Using GPAW, the densities of states near the Fermi level of the 18 crystals that contain hafnium collected in this table were computed with r2SCAN. Before these calculations, the structures had been relaxed with PBE+D3(BJ). No calculation is involved in the mean atomic mass, which follows from the composition given by the formula.

| crystal | structure | mean atomic mass (u) | DOS within 0.2 eV of the Fermi level (states/eV per atom) |
|---|---|---|---|
| HfReSe2S2 | P-6m2 | 97.79 | 0.38 |
| HfVSe4 | P2/m | 90.89 | 0.35 |
| HfTaSe4 | P2/m | 112.55 | 0.33 |
| ZrHfTiTe6 | P3m1 | 120.35 | 0.32 |
| ZrHfNbS6 | P3m1 | 61.66 | 0.28 |
| HfNbSnS6 | P3m1 | 64.72 | 0.26 |
| HfSnP2I2 | Pm | 102.16 | 0.25 |
| HfTeSe | P-6m2 | 128.35 | 0.24 |
| HfTe2 | CdI2 type | 144.56 | 0.22 |
| Hf2TeS3 | P3m1 | 96.79 | 0.18 |
| HfSnSe4 | P2/m | 102.18 | 0.16 |
| ZrHfTe2Se2 | P2/m | 113.81 | 0.16 |
| ZrHfTe2Se2 | Pm | 113.81 | 0.15 |
| HfTeS | P3m1 | 112.72 | 0.15 |
| HfTeSe | P3m1 | 128.35 | 0.14 |
| HfTeSe | P-3m1 | 128.35 | 0.13 |
| HfTiSe4 | P-3m1 | 90.37 | 0.11 |
| HfWSeS3 | P3m1 | 89.58 | 0.09 |

For these entries, knowing the mean atomic mass does not allow the density of states near the Fermi level to be judged in any clear way. The crystals HfReSe2S2 and Hf2TeS3 have almost the same mean atomic mass, 97.79 u and 96.79 u, but clearly different values of density of states near the Fermi level, 0.38 states/eV per atom and 0.18 states/eV per atom. Across the table, the density of states near the Fermi level ranges from 0.09 states/eV per atom for HfWSeS3 to 0.38 states/eV per atom for HfReSe2S2.